The table below lists the density and volume per atom of 12 crystals that contain rhenium, as calculated with PBE in the unnamed plane-wave code.

<table>
<tr><th>crystal</th><th>density (g/cm³)</th><th>volume per atom (Å³)</th></tr>
<tr><td>KRe3 (P4/mmm)</td><td>11.8</td><td>21.1</td></tr>
<tr><td>Sc3Re (P6/mmm)</td><td>6.6</td><td>20.3</td></tr>
<tr><td>Re2Te (antifluorite)</td><td>14.5</td><td>19.2</td></tr>
<tr><td>SrRe3 (P6/mmm)</td><td>14.3</td><td>18.7</td></tr>
<tr><td>GdRe3 (Cu3Au type)</td><td>17.0</td><td>17.5</td></tr>
<tr><td>YRe3 (Cu3Au type)</td><td>15.4</td><td>17.4</td></tr>
<tr><td>NbRe2 (P6/mmm)</td><td>15.9</td><td>16.2</td></tr>
<tr><td>RuRe4W (P6/mmm)</td><td>18.7</td><td>15.3</td></tr>
<tr><td>BeRe2 (Pnnm)</td><td>16.3</td><td>12.9</td></tr>
<tr><td>Re3B2 (P-3m1)</td><td>15.8</td><td>12.2</td></tr>
<tr><td>Re2B3 (P-3m1)</td><td>12.6</td><td>10.7</td></tr>
<tr><td>Be3ReH (P4/mmm)</td><td>6.9</td><td>10.2</td></tr>
</table>

Across these crystals, the volume per atom varied without any evident pattern with respect to the density. The density was obtained as the mean atomic mass divided by the volume per atom. With the mass in u and the volume in Å³, multiplying by 1.6605 gave the density in g/cm³. Of the crystals in the table, RuRe4W had the highest density, at 18.7 g/cm³, and Sc3Re the lowest, at 6.6 g/cm³.